## A table of net spin moment per atom and density of states near the Fermi level for films that contain cobalt

Collected here are 10 films that contain cobalt together with their net spin moment per atom and density of states near the Fermi level, as calculated in the unnamed code with r2SCAN.

```
crystal            crystal structure                     film  net moment per atom (μB)  DOS within 0.2 eV of the Fermi level (states/eV per atom)
Sr2CoCu2S2O2(100)             I4/mmm                    3.8 Å                     0.305                                                       0.18
Al2CoAg(110)                  P4/mmm                    8.1 Å                     0.199                                                       0.37
AlCoAgIr(110)                      –   8 Å, Ag at the surface                     0.443                                                       0.45
FeCo(110)                  CsCl type                    8.0 Å                     2.359                                                       0.46
MnAlCo2(110)                       –  10 Å, Al at the surface                     1.289                                                       0.53
AlCoNiIr(110)                      –   8 Å, Ni at the surface                     0.628                                                       0.72
Co3Ni2Pt(001)               I4_1/amd                   21.0 Å                     1.293                                                       0.80
Co3Rh(311)                Cu3Au type                    6.5 Å                     1.748                                                       0.81
FeCo8Ni3(10-10)                P-31m                    7.4 Å                     1.664                                                       0.89
FeCo4Ni4(001)                 I4/mmm                    5.2 Å                     1.529                                                       1.00
```

Among these crystals, Sr2CoCu2S2O2(100) has the lowest density of states near the Fermi level, 0.18 states/eV per atom, and FeCo4Ni4(001) the highest, 1.00 states/eV per atom. The net spin moment per atom and the density of states near the Fermi level largely go together: a larger net spin moment per atom usually comes with a higher density of states near the Fermi level. Not every pair fits, however. Compared with Co3Ni2Pt(001), FeCo(110) has the larger net spin moment per atom, 2.359 μB against 1.293 μB, and still its density of states near the Fermi level of 0.46 states/eV per atom is lower than the 0.80 states/eV per atom of Co3Ni2Pt(001). Averaged over the 4 crystals that contain nickel, the density of states near the Fermi level comes to 0.85 states/eV per atom. For the remaining crystals the mean is 0.47 states/eV per atom.